For this table I ran UPET 0.3.1 with PET-OMAD-S on 14 crystals that contain tellurium and took their elastic constant C12 and shear modulus from the output. The mean atomic mass is not something I calculated. It follows directly from the formula.

| crystal | C12 (GPa) | mean atomic mass (u) | shear modulus (GPa) |
|---|---|---|---|
| HgTe (wurtzite) | 36 | 164.09 | 10 |
| Pt2PbTeS2 (P-4m2) | 19 | 131.51 | 11 |
| AgTe3 (Im-3m) | 29 | 122.67 | 20 |
| CdTe (rock salt) | 22 | 120.00 | 21 |
| Mg2BeHg2Te5 (R3m) | 30 | 109.68 | 13 |
| MgZnCd4Te4Se2 (P3m1) | 33 | 100.64 | 15 |
| Cd3TeSeS (P3m1) | 38 | 95.98 | 14 |
| LiSbTe2 (R-3m) | 18 | 95.97 | 22 |
| Zn4HgTe2Se3 (R3m) | 36 | 95.42 | 21 |
| BeCd2Te2Se (P3m1) | 37 | 94.67 | 13 |
| Cd6Te2SeS3 (P3m1) | 42 | 92.07 | 15 |
| NaLiZn3Te4 (P-43m) | 29 | 81.83 | 9 |
| CaMgTe2 (P3m1) | 22 | 79.90 | 5 |
| Na2Mg3Te4 (P-43m) | 21 | 69.92 | 6 |

The spread in elastic constant C12 is set by Cd6Te2SeS3, at 42 GPa, and LiSbTe2, at 18 GPa. There is no pattern I can make out linking elastic constant C12 to shear modulus for these crystals.